### Calculated distance to the site's neighbours and change in volume per atom of point defects in crystals that contain gallium

The table below lists 19 point defects in crystals that contain gallium with their distance to the site's neighbours and change in volume per atom, all calculated with LDA in the unnamed plane-wave code.

| crystal | crystal structure | defect | mean distance to neighbours (Å) | change in volume (%) |
|---|---|---|---|---|
| Al3GaO6 | R3 | Si-doped, cell of 40 atoms | 1.829 | 0.43 |
| AlGa2N3 | P3m1 | Ti-doped, cell of 48 atoms | 1.957 | 0.59 |
| Mn2CrGaN | Pmm2 | 25% Ti | 1.989 | 1.77 |
| GaCuGe2O6 | R3 | Sb-doped, cell of 40 atoms | 2.104 | 3.60 |
| InGaZnO4 | R3m | Hg-doped, cell of 28 atoms | 2.117 | 3.37 |
| Al2Ga2PN3 | Pm | O-doped, cell of 32 atoms | 2.141 | 1.34 |
| GaAlP2 | P-4m2 | 10% Fe | 2.235 | −0.79 |
| GaCuTeSe | I2_12_12_1 | P-doped, cell of 32 atoms | 2.258 | −1.02 |
| Ga2AsP | R3m | Si-doped, cell of 32 atoms | 2.349 | −0.29 |
| GaAlAs2 | Cm | Si-doped, cell of 24 atoms | 2.391 | 0.00 |
| Al3Ga3Sb5As | Cm | Ge-doped, cell of 24 atoms | 2.432 | −2.07 |
| GaAs | wurtzite | Ge-doped, cell of 48 atoms | 2.469 | 0.84 |
| MnGaCo2 | Heusler | Pb-doped, cell of 32 atoms | 2.530 | 2.68 |
| Al5GaAs3P2N | Cm | Sb-doped, cell of 36 atoms | 2.532 | 2.16 |
| AlGaInAs3 | Cm | Mg-doped, cell of 36 atoms | 2.535 | 0.79 |
| Ga2BiAs | R3m | Sn-doped, cell of 52 atoms | 2.591 | 0.52 |
| K2Ga3 | I4/mmm | 8.33% Hg | 2.825 | 1.18 |
| Y2Ga8Co | P4/mmm | 6.25% In | 2.979 | 1.72 |
| BaGa6Ir | P4/mmm | La-doped, cell of 32 atoms | 3.348 | −1.43 |

Looking at the distance to the site's neighbours, La-doped BaGa6Ir comes out on top with 3.348 Å, and Si-doped Al3GaO6 comes last with 1.829 Å. Comparing the change in volume per atom with the distance to the site's neighbours across the table shows no clear pattern. Among the 3 crystals that contain oxygen, the mean distance to the site's neighbours comes to 2.017 Å. The other crystals reach a mean of 2.473 Å.